Here are density, effective hole mass and band gap for 19 crystals that contain oxygen. The calculations used SCAN and were carried out in GPAW 26.7.0.

```
crystal                    density (g/cm³)  hole mass (mₑ)  band gap (eV)
NaCoO2 (R-3m)                        5.074             3.7           2.26
GeO2 (P4_12_12)                      4.010             2.6           3.97
Si3GeO8 (C2)                         2.788             2.4           5.45
GeC3O8 (C2)                          3.744             2.1           4.93
HfSiGePbO8 (P-1)                     7.882             1.8           1.82
TiSiO4 (Cmmm)                        4.248             1.7           1.50
HfSiO4 (Cmmm)                        7.390             1.7           2.47
Zr2Si2SO7 (Cm)                       4.295             1.6           3.33
Hf2Si2SO7 (Cm)                       6.364             1.5           3.81
CO2 (P4_12_12)                       3.268             1.4           7.49
SiGeO4 (Cmmm)                        5.318             1.3           3.84
LuY2ScO6 (P-6m2)                     5.869             1.1           3.51
Ca3ZnO4 (Pm-3m)                      4.034             1.1           1.62
SrCaO2 (R-3m)                        4.290             0.9           3.91
ZrSO (half-Heusler)                  4.883             0.6           1.55
HfSnO3 (cubic perovskite)            8.245             0.4           2.12
TaPbNO2 (P4/mmm)                    10.886             0.3           0.70
BaTaNO2 (P4/mmm)                     8.775             0.3           0.63
CaTaNO2 (P4/mmm)                     6.985             0.3           0.78
```

Crystals with a higher density mostly have a smaller band gap. Compare Hf2Si2SO7 with TiSiO4. The density of Hf2Si2SO7, 6.364 g/cm³, is higher than the 4.248 g/cm³ of TiSiO4. The band gap of Hf2Si2SO7, 3.81 eV, is larger than the 1.50 eV of TiSiO4. This goes against the tendency. The mean band gap is 0.70 eV for the 3 crystals that contain nitrogen. For the remaining crystals it is 3.35 eV.